For 7 nitrogen interstitials in crystals that contain nitrogen we have calculated the gap between filled and empty levels and maximum shift of a host atom with PBE, using GPAW 26.7.0, and the results are collected in the following table.

```
crystal  crystal structure                                                                   defect  gap between filled and empty levels (eV)  max. shift of a host atom (Å)
Si3N4                I-43d                                         N interstitial, cell of 29 atoms                                      0.49                            0.7
CdGeAsN               P3m1                                         N interstitial, cell of 37 atoms                                      0.00                            0.9
AlIn3N4               P3m1                                         N interstitial, cell of 33 atoms                                      0.00                            0.7
AlN                 I4/mmm  N interstitial, −2% biaxial strain in the (001) plane, cell of 33 atoms                                      0.00                            0.6
Ge3N4                I-43d                                         N interstitial, cell of 29 atoms                                      0.17                            1.0
Ge2SiN4                 Cc                                         N interstitial, cell of 29 atoms                                      0.26                            0.9
SiGe5N8                I-4                                         N interstitial, cell of 29 atoms                                      0.22                            0.5
```

If we separate out the 3 crystals that contain silicon, their mean gap between filled and empty levels comes to 0.32 eV, compared with 0.04 eV for the others. Within this set of crystals, the gap between filled and empty levels and the maximum shift of a host atom vary without any clear connection between them.